The table lists density of states near the Fermi level and distance to the site's neighbours for 8 point defects in crystals that contain tin, calculated with PBE in the unnamed plane-wave code.

| crystal | crystal structure | defect | DOS within 0.4 eV of the Fermi level (states/eV per atom) | mean distance to neighbours (Å) |
|---|---|---|---|---|
| Si9Sn5 | R3m | In-doped, cell of 42 atoms | 0.1 | 2.6332 |
| Si2GeSn | P3m1 | 5.56% Ga | 0.1 | 2.5247 |
| Si2GeSnC2 | P3m1 | 11.1% Ga | 0.1 | 2.3039 |
| Si5Sn3 | R3m | 20% P | 0.2 | 2.4985 |
| SiGe2Sn | Pm | 16.7% Sb | 0.3 | 2.8313 |
| ZnNiSn2 | P-3m1 | 16.7% Ag, −2% biaxial strain in the (0001) plane | 0.4 | 2.8104 |
| MgTiSnTe4 | – | Bi-doped, sheet, cell of 28 atoms | 0.5 | 2.9927 |
| CdSnTe3 | R3m | 25% Sb | 0.6 | 3.1120 |

A higher density of states near the Fermi level generally goes with a larger distance to the site's neighbours here, though not in every case. The tendency fails for Si5Sn3 with 20% P compared with In-doped Si9Sn5. Its density of states near the Fermi level is higher (0.2 states/eV per atom against 0.1 states/eV per atom), but its distance to the site's neighbours is smaller (2.4985 Å against 2.6332 Å). The 5 crystals that contain silicon have a mean density of states near the Fermi level of 0.2 states/eV per atom, the others one of 0.5 states/eV per atom.